### Table of density and mean nearest-neighbour distance for crystals that contain fluorine

Calculated density and mean nearest-neighbour distance (method MACE-MPA-0, code MACE 0.3.16) are tabulated for 14 crystals that contain fluorine. The mean atomic mass is not a result of the calculations. It follows from the formula.

| crystal | mean atomic mass (u) | density (g/cm³) | mean nearest-neighbour distance (Å) |
|---|---|---|---|
| Sn3PO4F3 (R3) | 46.19 | 4.108 | 1.8664 |
| TiCoF6 (Fm-3m) | 27.60 | 3.008 | 1.9080 |
| NaMnF4 (P2_1/c) | 25.65 | 3.089 | 1.9548 |
| CaLiInF6 (P-31c) | 30.65 | 3.641 | 2.1144 |
| KMgF3 (cubic perovskite) | 24.08 | 3.006 | 2.1935 |
| BaMnF4 (Cmc2_1) | 44.71 | 4.341 | 2.2219 |
| RbMgF3 (cubic perovskite) | 33.35 | 3.954 | 2.2317 |
| Ca3MgF8 (Pm-3m) | 24.71 | 3.108 | 2.2892 |
| La2Lu2N3F3 (Pm) | 72.68 | 7.492 | 2.2911 |
| CdF2 (Pnma) | 50.14 | 6.524 | 2.3224 |
| YHF (half-Heusler) | 36.30 | 4.400 | 2.3722 |
| LuYSe2F2 (R-3m) | 76.64 | 5.954 | 2.5959 |
| RbF (CsCl type) | 52.23 | 4.210 | 2.9913 |
| Cs2IF (R-3m) | 102.93 | 4.164 | 3.3319 |

- The density ranges from 3.006 g/cm³ for KMgF3 to 7.492 g/cm³ for La2Lu2N3F3.
- The mean atomic mass follows the density in most cases: a higher density, a higher mean atomic mass.
- CdF2 has a higher density than Cs2IF, 6.524 g/cm³ against 4.164 g/cm³, but a lower mean atomic mass, 50.14 u against 102.93 u. This runs against the trend.
- For Cs2IF, the heavier atoms are more than offset by the larger volume per atom (41.05 Å³ against 12.76 Å³ for CdF2). As a result Cs2IF has the lower density.
- A similar density does not imply a similar mean atomic mass: Sn3PO4F3 has 4.108 g/cm³ and 46.19 u, Cs2IF has 4.164 g/cm³ and 102.93 u.
- The mean density is 3.356 g/cm³ for the 3 crystals that contain magnesium and 4.630 g/cm³ for all others.

Whether every crystal here can be synthesised is not established by the calculations, and some are purely hypothetical.